We report the density, longitudinal speed of sound and Young's modulus of 9 crystals that contain selenium, calculated at the Stillinger-Weber level with LAMMPS. Values of the mean atomic mass are derived from the formula rather than from the calculations.

```
crystal      structure  density (g/cm³)  mean atomic mass (u)  longitudinal speed of sound (km/s)  Young's modulus (GPa)
Hg5Te2Se2S        Imm2             8.13                144.82                               2.964                  44.95
Hg5TeSeS3          R3m             7.98                130.57                               3.221                  51.26
Hg3SeS2             Cm             7.91                124.14                               3.409                  59.59
Cd2HgSe2S         Imm2             6.35                102.57                               3.876                  74.53
ZnCd3HgSe5          Cc             6.20                 99.81                               3.886                  72.65
Zn5Hg3SeS7        P3m1             5.79                 77.00                               4.574                  75.98
Cd4Te2SeS           Cm             5.66                101.98                               3.803                  64.48
Zn3CdTe2Se2         Pm             5.60                 90.21                               4.286                  74.45
Zn4TeSeS2           Pm             4.82                 66.53                               5.257                  93.98
```

Across the table, the longitudinal speed of sound spans from 2.964 km/s in Hg5Te2Se2S up to 5.257 km/s in Zn4TeSeS2. In broad terms, the longitudinal speed of sound tends to be lower where the mean atomic mass is higher. Cd2HgSe2S and Cd4Te2SeS run counter to this tendency. The mean atomic mass of Cd2HgSe2S (102.57 u) exceeds that of Cd4Te2SeS (101.98 u), whereas the longitudinal speed of sound of Cd2HgSe2S (3.876 km/s) is higher than that of Cd4Te2SeS (3.803 km/s).